**Crystals of space group P2_1/m that contain germanium: density, lattice parameter a and lattice parameter b**

For 6 crystals of space group P2_1/m that contain germanium, we calculated the density, lattice parameter a and lattice parameter b with PBE in the unnamed code, and the results are collected in the table below. As is usual for PBE, the volumes slightly exceed measured values, which makes the densities slightly too low.

| crystal | density (g/cm³) | a (Å) | b (Å) |
|---|---|---|---|
| Ge2SiN4 | 4.5 | 7.9444 | 3.0474 |
| GeSn | 5.3 | 7.6278 | 4.3983 |
| Ni2SiGe | 7.0 | 5.2927 | 3.4022 |
| NiPtSiGe | 10.1 | 5.3774 | 3.5763 |
| PdPtSiGe | 10.4 | 5.7438 | 3.6134 |
| SiGeSnN4 | 4.9 | 8.1679 | 3.1494 |

Crystals with a larger lattice parameter a tend to have a lower density. For PdPtSiGe and Ni2SiGe, the trend does not hold: the lattice parameter a is 5.7438 Å for PdPtSiGe and 5.2927 Å for Ni2SiGe, whereas the density is 10.4 g/cm³ and 7.0 g/cm³, respectively, so the density of PdPtSiGe is higher.